Crystals that contain nitrogen: density and volume per atom

Here we collect calculated density and volume per atom for 14 crystals that contain nitrogen. The calculations used PBE and were run in VASP 6.6.1. No calculation was needed for the mean atomic mass, since it follows from the formula.

| crystal | structure | density (g/cm³) | volume per atom (Å³) | mean atomic mass (u) |
|---|---|---|---|---|
| Na4IN | I-4m2 | 1.96 | 32.94 | 39 |
| Ga3As2N | I-4m2 | 5.40 | 19.12 | 62 |
| AlIn3N2 | P6/mmm | 6.13 | 18.04 | 67 |
| MgZr2N | P-1 | 5.09 | 18.01 | 55 |
| Zr3N | Cu3Au type | 6.91 | 17.28 | 72 |
| AlSi2N | P3m1 | 2.61 | 15.44 | 24 |
| Mg3SnN2 | P6/mmm | 4.25 | 14.30 | 37 |
| AlGa3N2 | Pm | 5.13 | 14.24 | 44 |
| ZrTa2N4 | Pm | 9.62 | 12.56 | 73 |
| GaN | zinc blende | 5.91 | 11.76 | 42 |
| Al2GaN3 | Imm2 | 4.16 | 11.02 | 28 |
| Hf2TiN3 | P-3m1 | 11.22 | 11.02 | 74 |
| Be3SbN | Pm-3m | 4.96 | 10.90 | 33 |
| Al3InN4 | I4/mmm | 5.37 | 9.74 | 31 |

Crystals with a higher mean atomic mass mostly have a higher density as well, though this is a tendency and not a strict rule. The trend does not hold for Na4IN and Al3InN4. The mean atomic mass is 39 u for Na4IN and 31 u for Al3InN4, while the density is 1.96 g/cm³ and 5.37 g/cm³ respectively, so the density of Na4IN is lower.

It may seem surprising that Na4IN is less dense than Al3InN4 although its atoms are heavier. The explanation is that they take up more room, 32.94 Å³ per atom against 9.74 Å³, and density is the mean atomic mass divided by the volume per atom. Of all the crystals listed, Hf2TiN3 has the highest density, at 11.22 g/cm³. The lowest value belongs to Na4IN, at 1.96 g/cm³.